**Minimum direct gap, effective hole mass, electron affinity and effective electron mass of sheets that contain selenium**

Listed below are minimum direct gap, effective hole mass, electron affinity and effective electron mass for 15 sheets that contain selenium. None of the values is measured, since all come from r2SCAN+D3(BJ) calculations in GPAW.

| crystal | form | minimum direct gap (eV) | hole mass (mₑ) | electron affinity (eV) | electron mass (mₑ) |
|---|---|---|---|---|---|
| AlSe | 4 layers | 2.60 | 0.79 | 3.459 | 0.39 |
| GeAsSe | 2 layers | 2.15 | 1.24 | 3.791 | 0.73 |
| Hf3SeS5 | 2 layers | 1.92 | 0.27 | 5.093 | 0.45 |
| Hf3Se5S | single layer | 1.87 | 0.21 | 4.945 | 0.38 |
| WSeS | single layer | 1.85 | 0.41 | 3.746 | 0.33 |
| HfSe2 | single layer | 1.81 | 0.20 | 4.923 | 0.36 |
| InSe | 4 layers | 1.80 | 0.95 | 3.994 | 0.31 |
| AgSbP2Se6 | 2 layers | 1.69 | 1.02 | 4.089 | 0.52 |
| WMoSe4 | single layer | 1.59 | 0.51 | 3.850 | 0.44 |
| MoSe2 | single layer | 1.56 | 0.61 | 4.001 | 0.51 |
| WMoTeSe3 | 2 layers | 1.35 | 1.11 | 3.670 | 0.51 |
| SnSe2 | 2 layers | 1.33 | 0.34 | 5.271 | 0.31 |
| MoTeSe | 4 layers | 1.31 | 0.83 | 4.477 | 0.60 |
| BiSb3Te2Se4 | single layer | 1.25 | 0.72 | 4.624 | 0.12 |
| ZrHf3Se3S5 | single layer | 1.15 | 0.22 | 5.167 | 0.39 |

- The data show a tendency for the effective hole mass and the electron affinity to move in opposite directions. A crystal with a larger effective hole mass mostly has a smaller electron affinity.
- A counterexample is found in AgSbP2Se6 and WSeS. With 1.02 mₑ against 0.41 mₑ, AgSbP2Se6 has the larger effective hole mass. With 4.089 eV against 3.746 eV, its electron affinity is still larger than that of WSeS.
- Averaged over the 4 crystals that contain hafnium, the effective hole mass is 0.23 mₑ. For the rest of the table the mean is 0.78 mₑ.
- At 1.24 mₑ, the effective hole mass of GeAsSe is the largest in the set. At 0.20 mₑ, that of HfSe2 is the smallest.